The values in the table were obtained from PBEsol calculations in the unnamed code and cover the substitution energy and maximum atomic spin moment of 11 point defects in crystals that contain manganese.

```json
[
  {"crystal": "MnZnS2", "crystal structure": "P4/mmm", "defect": "Fe-doped, cell of 32 atoms", "substitution energy (eV)": 0.70, "max. spin moment of an atom (μB)": 3.89},
  {"crystal": "MnPd", "crystal structure": "CsCl type", "defect": "Cr-doped, cell of 32 atoms", "substitution energy (eV)": 0.58, "max. spin moment of an atom (μB)": 3.87},
  {"crystal": "MnPd2", "crystal structure": "Pnma", "defect": "Cr-doped, cell of 24 atoms", "substitution energy (eV)": 0.56, "max. spin moment of an atom (μB)": 3.75},
  {"crystal": "MnCu2SnS4", "crystal structure": "I-42m", "defect": "Cd-doped, cell of 32 atoms", "substitution energy (eV)": 0.00, "max. spin moment of an atom (μB)": 3.74},
  {"crystal": "MnNi", "crystal structure": "CsCl type", "defect": "Au-doped, cell of 32 atoms", "substitution energy (eV)": 0.62, "max. spin moment of an atom (μB)": 3.44},
  {"crystal": "MnNiHO3", "crystal structure": "Cmc2_1", "defect": "Au-doped, cell of 24 atoms", "substitution energy (eV)": 4.06, "max. spin moment of an atom (μB)": 3.19},
  {"crystal": "MnInO3", "crystal structure": "P6_3/mmc", "defect": "Cd-doped, cell of 30 atoms", "substitution energy (eV)": 1.30, "max. spin moment of an atom (μB)": 3.02},
  {"crystal": "MnCrAs", "crystal structure": "P4/nmm", "defect": "Mg-doped, cell of 24 atoms", "substitution energy (eV)": 0.08, "max. spin moment of an atom (μB)": 2.88},
  {"crystal": "MnB2", "crystal structure": "P6/mmm", "defect": "Mg-doped, cell of 24 atoms", "substitution energy (eV)": 1.28, "max. spin moment of an atom (μB)": 2.39},
  {"crystal": "MnAlFe2", "crystal structure": "Heusler", "defect": "Co-doped, cell of 32 atoms", "substitution energy (eV)": -0.17, "max. spin moment of an atom (μB)": 2.17},
  {"crystal": "Mn3Al10", "crystal structure": "P6_3/mmc", "defect": "Si-doped, cell of 26 atoms", "substitution energy (eV)": 0.25, "max. spin moment of an atom (μB)": 1.01}
]
```

No clear connection between the substitution energy and the maximum atomic spin moment was found in this set. Fe-doped MnZnS2 gave the largest maximum atomic spin moment of all the crystals listed (3.89 μB), and Si-doped Mn3Al10 gave the smallest maximum atomic spin moment (1.01 μB).